Bulk modulus, shear modulus and density of crystals of space group Pm from calculation

We calculated the bulk modulus, shear modulus and density of 16 crystals of space group Pm with MACE-MPA-0 in MACE, and the table collects the results.

```
crystal,bulk modulus (GPa),shear modulus (GPa),density (g/cm³)
GaIn5As4P2,56.9,24.2,5.036
MgZnCd2SO3,50.0,17.6,4.784
Zn2Al2GaInO8,169.3,63.3,5.334
HfTa3Si3Ge,178.1,87.2,11.460
Si5SnC6,191.4,131.9,4.016
HfCo3Si4,173.5,61.0,7.802
Co3PtSiGe3,159.8,72.3,9.345
Mg2In2HgPb,35.5,5.5,7.468
Ni6IrRuSi8,167.5,73.8,7.129
CoCuSiGe,124.2,49.5,6.987
NiPdIr2SiGe3,152.2,61.6,10.920
TaSi8SnC10,188.9,106.9,4.664
Ti3IrSi4,142.4,61.5,6.516
Zr4CoNi3Si4,158.2,83.6,6.545
HfTiNi2Si4,138.6,58.7,6.657
Mn2Cu4SiGeS8,71.8,25.1,3.923
```

Of all entries, HfTa3Si3Ge has the highest density (11.460 g/cm³) and Mn2Cu4SiGeS8 has the lowest (3.923 g/cm³). Knowing the density of a crystal in this table says little about its bulk modulus. A mean density of 8.527 g/cm³ holds for the 5 crystals that contain germanium, against 5.996 g/cm³ for the rest.